The table below lists the band gaps of 11 crystals that contain nitrogen, which I calculated with LDA in CP2K 2026.2. Structural relaxation was done separately, with PBE, before the calculations reported here. Unlike the calculated columns, the mean atomic mass needs nothing beyond the formula.

```
crystal,structure,mean atomic mass (u),band gap (eV)
AlGa2N3,P6_3mc,35,2.3
Zr5CN4,I4/mmm,52,0.0
Y2Al3In3N8,Cmm2,45,1.1
Sc3GaN4,P-6m2,33,1.1
Zr2Si3GeN8,Pm,32,1.9
Sc3AlN4,Pm,27,0.9
ScB4N5,R3m,16,1.2
Sc4AlInN6,Pmmm,34,0.7
InN,rock salt,64,0.0
Cr3GeN,P-42_1m,49,0.0
Al2GaAs2N,Imm2,48,0.0
```

Crystals with a higher mean atomic mass tend to have a smaller band gap, though not in every case. I find that AlGa2N3 and Sc3AlN4 break the tendency. AlGa2N3 has the higher mean atomic mass (35 u to 27 u), while its band gap, 2.3 eV, is larger than that of Sc3AlN4, 0.9 eV.